Crystals of four elements: calculated formation energies

Using GPAW 26.7.0 with LDA, we calculated the formation energies of 10 crystals of four elements, and the results are collected in the table. Only the formula is needed for the mean atomic mass, so it is not a result of the calculations.

```
crystal,structure,mean atomic mass (u),formation energy (eV/atom)
Cs2YAsSe,P-6m2,102,-0.697
LiCdCo4Au2,Pmmm,94,0.340
NiIrSiGe,Pmn2_1,88,-0.516
Mg4NiAg3Sb4,P-43m,81,-0.329
In2Cu2Se3S,C2,78,-0.457
Al5GaSb4As2,C2,70,-0.221
Mg2AlAgSe4,I-42m,62,-0.908
Sr2CaTa3O9,Cmmm,60,-3.232
NbCu2BrN2,P-6m2,55,-0.376
Li4Zn4PN3,P-43m,30,-0.405
```

In this set, knowing the mean atomic mass of a crystal says little about its formation energy. Among all entries, LiCdCo4Au2 shows the highest formation energy (0.340 eV/atom) and Sr2CaTa3O9 the lowest (−3.232 eV/atom).